Crystals that contain antimony: mean nearest-neighbour distance and density

I ran AM05 calculations in SIESTA 5.4.2 on 13 crystals that contain antimony, and the table below collects their mean nearest-neighbour distance and density. Unlike the other columns, the mean atomic mass follows from the formula alone.

| crystal | structure | mean nearest-neighbour distance (Å) | density (g/cm³) | mean atomic mass (u) |
|---|---|---|---|---|
| KSbS2 | C2/c | 2.669 | 3.0 | 56.24 |
| Mg4SbNCl2 | I-4m2 | 2.422 | 3.2 | 37.99 |
| Al2SbAs | R3m | 2.542 | 3.9 | 62.66 |
| Al3Sb2As | I-4m2 | 2.591 | 4.0 | 66.56 |
| AlIn3SbP3 | Cm | 2.530 | 4.5 | 73.27 |
| Ga2SbP | Cm | 2.458 | 4.9 | 73.05 |
| In3SbP2 | P3m1 | 2.607 | 5.1 | 88.03 |
| Al2In6Sb5As3 | C2 | 2.633 | 5.3 | 98.53 |
| B4SbAs3 | Cm | 2.096 | 5.4 | 48.72 |
| In4Sb3N | P-43m | 2.488 | 5.9 | 104.82 |
| SrCd2Sb2 | P-3m1 | 2.980 | 6.1 | 111.19 |
| TaSbO5 | Pm | 1.936 | 6.4 | 54.67 |
| BiSb | P2/c | 2.974 | 8.2 | 165.37 |

I see a tendency for a higher mean atomic mass to go with a larger mean nearest-neighbour distance. It is not without exceptions. I note an exception in In4Sb3N and KSbS2. The mean atomic mass is 104.82 u for In4Sb3N and 56.24 u for KSbS2, and the mean nearest-neighbour distance is 2.488 Å and 2.669 Å, so the mean nearest-neighbour distance of In4Sb3N is smaller. The mean nearest-neighbour distance is largest for SrCd2Sb2 and smallest for TaSbO5, at 2.980 Å and 1.936 Å respectively.